What follows is a table of 15 elemental crystals. For each, the volume per atom and density come from calculations with BLYP+D4, carried out in VASP 6.6.1.

| crystal | structure | volume per atom (Å³) | density (g/cm³) |
|---|---|---|---|
| C | C2/m | 8.39 | 2.38 |
| Ru | hcp | 13.91 | 12.06 |
| Zn | bcc | 15.45 | 7.03 |
| Pt | bcc | 15.89 | 20.39 |
| Ag | bcc | 17.58 | 10.19 |
| Au | bcc | 18.14 | 18.03 |
| Ge | I4_1/amd | 19.48 | 6.19 |
| As | Pm-3m | 20.15 | 6.17 |
| Ge | Fmmm | 20.95 | 5.76 |
| Hf | Immm | 22.49 | 13.18 |
| Zr | hcp | 23.56 | 6.43 |
| Mg | Fm-3m | 27.57 | 1.46 |
| In | I4/mmm | 27.74 | 6.87 |
| Sb | I4/mmm | 27.99 | 7.22 |
| Sn | I4/mmm | 28.04 | 7.03 |

Of all the crystals in the table, Sn has the largest volume per atom, at 28.04 Å³, and C has the smallest, at 8.39 Å³. There is no evident pattern connecting the density with the volume per atom among these crystals. The relation behind all of this is straightforward: density is mean atomic mass divided by volume per atom. If mass is expressed in u and volume in Å³, multiplying by 1.6605 gives g/cm³.